The following table reports calculated density, minimum direct gap and volume per atom for 8 crystals of two elements, obtained with PBE in CP2K. The mean atomic mass listed in the table is not a calculated quantity but follows directly from the chemical formula.

| crystal | structure | mean atomic mass (u) | density (g/cm³) | minimum direct gap (eV) | volume per atom (Å³) |
|---|---|---|---|---|---|
| CaH2 | Pnma | 14 | 1.939 | 3.84 | 12.015 |
| Si5C2 | Imma | 23 | 2.048 | 0.93 | 19.045 |
| KI | rock salt | 83 | 3.008 | 3.73 | 45.825 |
| NaI | rock salt | 75 | 3.568 | 3.57 | 34.876 |
| ScN | P6_3/mmc | 29 | 3.622 | 1.17 | 13.516 |
| SiGe2 | I4_1/amd | 58 | 4.221 | 0.55 | 22.729 |
| FeS2 | Pa-3 | 40 | 5.027 | 0.41 | 13.209 |
| RuS2 | Pnnm | 55 | 5.828 | 1.36 | 15.689 |

For the majority of entries, a crystal whose mean atomic mass is higher than that of another also has a larger volume per atom. Comparing FeS2 and Si5C2 shows a deviation from this behaviour, since FeS2 combines a higher mean atomic mass (40 u against 23 u) with a volume per atom that is smaller (13.209 Å³ against 19.045 Å³). Of all entries, the volume per atom is largest for KI, at 45.825 Å³, and smallest for CaH2, at 12.015 Å³.